**The mean nearest-neighbour distance and surface energy of films with (100) faces from calculation**

We calculated the mean nearest-neighbour distance and surface energy of 9 films with (100) faces with PET-OMAD-S+D3(BJ) in UPET 0.3.1 and list the results below.

| crystal | crystal structure | film | mean nearest-neighbour distance (Å) | surface energy (J/m²) |
|---|---|---|---|---|
| Sc2GeTe2Se2(100) | Imm2 | 14.0 Å | 2.64 | 0.58 |
| NaZnAs(100) | P4/nmm | 8.2 Å | 2.61 | 0.91 |
| Al3In2As5(100) | Imm2 | 8.3 Å | 2.47 | 0.92 |
| Al4GaP5(100) | Imm2 | 7.7 Å | 2.32 | 1.27 |
| Sc5InN6(100) | C2/m | 13.7 Å | 2.20 | 1.99 |
| Sc5AlN6(100) | C2/m | 14.1 Å | 2.11 | 3.53 |
| ScNbO4(100) | Pmn2_1 | 5.1 Å | 1.91 | 1.29 |
| Mg3Zn2HgO6(100) | C2 | 4.9 Å | 1.91 | 1.49 |
| SnSiO4(100) | Pmn2_1 | 5.9 Å | 1.76 | 1.36 |

The mean nearest-neighbour distance broadly decreases as the surface energy increases across the table. Sc5AlN6(100) is an exception: its surface energy is higher than that of SnSiO4(100) (3.53 J/m² against 1.36 J/m²), yet its mean nearest-neighbour distance is larger (2.11 Å against 1.76 Å). Sc2GeTe2Se2(100) has the largest mean nearest-neighbour distance in the table, at 2.64 Å, and SnSiO4(100) the smallest, at 1.76 Å.